Below are the density of states near the Fermi level and maximum atomic spin moment of 19 crystals of three elements. They were calculated with AM05. The program was SIESTA. Before these calculations, the structures were relaxed with another method. That method was PBEsol.

```
crystal            DOS within 0.2 eV of the Fermi level (states/eV per atom)  max. spin moment of an atom (μB)
TiVO4 (Cmmm)                                                            0.47                             0.901
LaMnSi2 (Cmcm)                                                          0.47                             1.879
TiCr2S4 (C2/m)                                                          0.53                             2.591
Mn2AsP (Pmc2_1)                                                         0.53                             1.539
TiNbO4 (I-4m2)                                                          0.60                             0.373
Fe2PdPt (Pmmm)                                                          0.65                             2.866
NbMnSi2 (P2_1)                                                          0.70                             0.921
Fe2Ni5Pt (P4/mmm)                                                       0.78                             2.960
Fe3Ni4Pt (Pmmm)                                                         0.87                             2.788
Fe3NiPt (P4mm)                                                          0.87                             2.818
Fe2Ni3Pt3 (P4mm)                                                        0.89                             2.995
Nb2CoCu (P4/mmm)                                                        0.92                             1.243
Fe2SiGe (P2_1)                                                          0.93                             1.005
CoNi4Cu5 (P-6m2)                                                        0.94                             1.564
MnFe3Ni4 (P2/m)                                                         0.96                             2.464
Fe2PI (R-3m)                                                            0.98                             1.019
MnFe2Ni3 (P2/m)                                                         1.02                             2.432
Fe2Ni3Pd3 (Pm)                                                          1.05                             2.794
CoNiPt2 (Pmmm)                                                          1.18                             1.847
```

In this table, the density of states near the Fermi level and the maximum atomic spin moment show no clear relation. The mean density of states near the Fermi level is 0.53 states/eV per atom for the 3 crystals that contain titanium. It is 0.86 states/eV per atom for all other crystals.